This table collects 10 point defects in crystals that contain oxygen. Their maximum gap near the Fermi level and substitution energy were calculated with VASP at the PBE+D3(BJ) level.

```
crystal    crystal structure                                                                defect  max. gap near the Fermi level (eV)  substitution energy (eV)
Bi2BrClO2               Imma                                            Cd-doped, cell of 24 atoms                                2.53                     2.180
HgO                   P3_221  N-doped, −0.75% biaxial strain in the (0001) plane, cell of 24 atoms                                0.47                     3.597
NiO2                   P-3m1  Co-doped, −0.5% biaxial strain in the (0001) plane, cell of 27 atoms                                0.38                    -0.481
Na2O            antifluorite                                            Li-doped, cell of 48 atoms                                2.14                    -0.449
ZrSnO4                 P-3m1                                             P-doped, cell of 24 atoms                                1.48                     4.630
BiIO                  P4/nmm                                            Cd-doped, cell of 24 atoms                                1.84                     1.468
HfSnO4                 P-3m1                                             N-doped, cell of 24 atoms                                1.26                     4.576
MgZnH4O4                C2/m                                            Ga-doped, cell of 40 atoms                                2.27                     4.294
YIO                   P4/nmm                                            Se-doped, cell of 24 atoms                                3.12                     2.182
Al3NO3                  R-3m                                            Ge-doped, cell of 28 atoms                                0.62                     8.867
```

For these crystals, substitution energy and maximum gap near the Fermi level vary largely independently of each other. Among the crystals in the table, Se-doped YIO has the largest maximum gap near the Fermi level at 3.12 eV, and Co-doped NiO2 has the smallest at 0.38 eV. Defect energies are given for neutral defects, with atoms exchanged with the pure elements.